**Data set: density of states near the Fermi level and maximum atomic spin moment of point defects in crystals that contain manganese**

Here we report the density of states near the Fermi level and maximum atomic spin moment for 15 point defects in crystals that contain manganese, all calculated with LDA using SIESTA. We take the crystal structures from relaxations carried out with PBEsol.

| crystal | crystal structure | defect | DOS within 0.4 eV of the Fermi level (states/eV per atom) | max. spin moment of an atom (μB) |
|---|---|---|---|---|
| Mn2NiAuSb2 | R3m | Mn vacancy (4-fold site), cell of 23 atoms | 0.32 | 3.94 |
| MnB2 | P6/mmm | Mn vacancy, cell of 23 atoms | 0.36 | 2.04 |
| MnCuO2 | C2/m | Mg-doped, cell of 36 atoms | 0.39 | 3.57 |
| MnGa4 | Im-3m | Sn-doped, cell of 30 atoms | 0.45 | 1.06 |
| Na4MnSN2 | P4/mmm | Na vacancy (10-fold site), cell of 31 atoms | 0.46 | 0.00 |
| MnPtSb | P4_2/mmc | 25% Cu | 0.51 | 3.99 |
| CaMg14Mn | Amm2 | Mg vacancy (site 6 of 7), cell of 31 atoms | 0.53 | 3.85 |
| MnCo2Sn | Heusler | 12.5% Ga | 0.54 | 3.21 |
| Mn6Ni16P7 | Fm-3m | Cl-doped, cell of 29 atoms | 0.55 | 3.31 |
| MnAlGe | P4/nmm | 25% Co | 0.58 | 1.44 |
| MnZn | CsCl type | 25% Ni | 0.64 | 2.70 |
| Mn2Cu2SbAs | P4mm | Cu vacancy, cell of 23 atoms | 0.64 | 3.46 |
| MnNiP | P-62m | 11.1% Pt | 0.67 | 2.44 |
| MnGaNi | P6_3/mmc | Cu-doped, cell of 36 atoms | 0.68 | 3.07 |
| CaMnSi | P4/nmm | 12.5% Al | 0.81 | 1.94 |

At 0.81 states/eV per atom, the density of states near the Fermi level of CaMnSi with 12.5% Al is the highest in the table. The Mn vacancy in Mn2NiAuSb2 sits at the other end with 0.32 states/eV per atom. The maximum atomic spin moment varies without any clear dependence on the density of states near the Fermi level.